Calculated formation energy, density of states near the Fermi level and Fermi velocity for crystals of two elements

Calculations with PW91 in SIESTA gave the formation energy, density of states near the Fermi level and Fermi velocity of the 10 crystals of two elements listed here.

| crystal | formation energy (eV/atom) | DOS within 0.2 eV of the Fermi level (states/eV per atom) | mean Fermi velocity (×10⁵ m/s) |
|---|---|---|---|
| Ta2I (C2/m) | 0.476 | 0.92 | 3.54 |
| CuIr (P4/mmm) | 0.272 | 1.56 | 3.41 |
| Ta2Br (C2/m) | 0.128 | 0.76 | 3.79 |
| MnFe3 (Pmm2) | 0.116 | 1.15 | 2.97 |
| V3Ga (Cmmm) | −0.075 | 1.14 | 2.82 |
| Ta2Cl (C2/m) | −0.091 | 0.66 | 4.12 |
| VAl3 (I4/mmm) | −0.294 | 0.21 | 2.12 |
| PtMo (Pmma) | −0.327 | 0.77 | 3.64 |
| Ta2F (Fmmm) | −0.865 | 0.65 | 4.75 |
| LaS (rock salt) | −2.267 | 0.59 | 6.86 |

Of the crystals listed, Ta2I had the highest formation energy, 0.476 eV/atom, and LaS had the lowest formation energy, −2.267 eV/atom. The crystals with the higher formation energy generally also had the higher density of states near the Fermi level. Not every crystal followed this tendency. Ta2I, with a formation energy of 0.476 eV/atom, had a higher formation energy than MnFe3 (0.116 eV/atom), yet its density of states near the Fermi level of 0.92 states/eV per atom was lower than the 1.15 states/eV per atom of MnFe3. The formation energy increased at every step along Ta2Cl −0.091 eV/atom, Ta2Br 0.128 eV/atom, Ta2I 0.476 eV/atom, in which only one element changed, moving down its group.